For each of 8 crystals that contain antimony, the table gives the electronic permittivity, effective electron mass and Poisson's ratio as calculated with PBEsol in VASP.

```
crystal	structure	electronic relative permittivity	electron mass (mₑ)	Poisson's ratio
Al6SbAs4P	Cm	9.9	0.16	0.2804
Cs2NbSbO6	Fm-3m	5.9	0.33	0.2132
Ca2SbCl	P3m1	5.7	0.34	0.3564
BaTaSbO6	F-43m	4.7	0.36	0.2455
GeSb2O6	P-31m	5.3	0.47	0.3071
LiSbF6	Fm-3m	1.9	1.02	0.2849
Ta2SbAsO8	P1	5.8	1.53	0.2338
ScSbO4	I-4	2.4	1.55	0.2275
```

The electronic permittivity and the effective electron mass tend to move in opposite directions in this set. Ta2SbAsO8 does not follow this: its electronic permittivity is higher than that of BaTaSbO6 (5.8 against 4.7), yet its effective electron mass is larger (1.53 mₑ against 0.36 mₑ). For Ca2SbCl the effective electron mass is 0.34 mₑ and for Ta2SbAsO8 it is 1.53 mₑ, a clear difference, even though their electronic permittivity values, 5.7 and 5.8, are nearly the same. The effective electron mass is largest for ScSbO4 (1.55 mₑ) and smallest for Al6SbAs4P (0.16 mₑ).